# Calculated mean nearest-neighbour distance and minimum direct gap of films with (010) faces

We calculate the mean nearest-neighbour distance and minimum direct gap of 10 films with (010) faces with PBEsol in the unnamed plane-wave code, and the table below gives the results.

```json
[
  {"crystal": "MgZnCdO3(010)", "crystal structure": "Cm", "film": "8.3 Å", "mean nearest-neighbour distance (Å)": 1.95, "minimum direct gap (eV)": 1.383},
  {"crystal": "Sc2AlInN4(010)", "crystal structure": "Cm", "film": "4.7 Å", "mean nearest-neighbour distance (Å)": 1.99, "minimum direct gap (eV)": 1.051},
  {"crystal": "In2O3(010)", "crystal structure": "Pbcn", "film": "11.0 Å", "mean nearest-neighbour distance (Å)": 2.11, "minimum direct gap (eV)": 0.353},
  {"crystal": "CdBiBrO2(010)", "crystal structure": "P2_1/m", "film": "6.3 Å", "mean nearest-neighbour distance (Å)": 2.22, "minimum direct gap (eV)": 2.929},
  {"crystal": "Mg5Se2S3(010)", "crystal structure": "Cm", "film": "8.2 Å", "mean nearest-neighbour distance (Å)": 2.42, "minimum direct gap (eV)": 2.973},
  {"crystal": "AlGa4InAs6(010)", "crystal structure": "Cm", "film": "6.1 Å", "mean nearest-neighbour distance (Å)": 2.46, "minimum direct gap (eV)": 0.500},
  {"crystal": "ZnHg3Te2Se2(010)", "crystal structure": "Cm", "film": "6.6 Å", "mean nearest-neighbour distance (Å)": 2.57, "minimum direct gap (eV)": 0.884},
  {"crystal": "Na2In3AgS6(010)", "crystal structure": "C2/m", "film": "17.0 Å", "mean nearest-neighbour distance (Å)": 2.57, "minimum direct gap (eV)": 1.216},
  {"crystal": "Mg2SnS3(010)", "crystal structure": "Immm", "film": "8.2 Å", "mean nearest-neighbour distance (Å)": 2.61, "minimum direct gap (eV)": 1.203},
  {"crystal": "TlAgTe(010)", "crystal structure": "Pnma", "film": "9.7 Å", "mean nearest-neighbour distance (Å)": 2.86, "minimum direct gap (eV)": 0.854}
]
```

The mean nearest-neighbour distance does not follow the minimum direct gap in any clear way in this set. TlAgTe(010) has the largest mean nearest-neighbour distance in the table, 2.86 Å, and MgZnCdO3(010) has the smallest mean nearest-neighbour distance, 1.95 Å.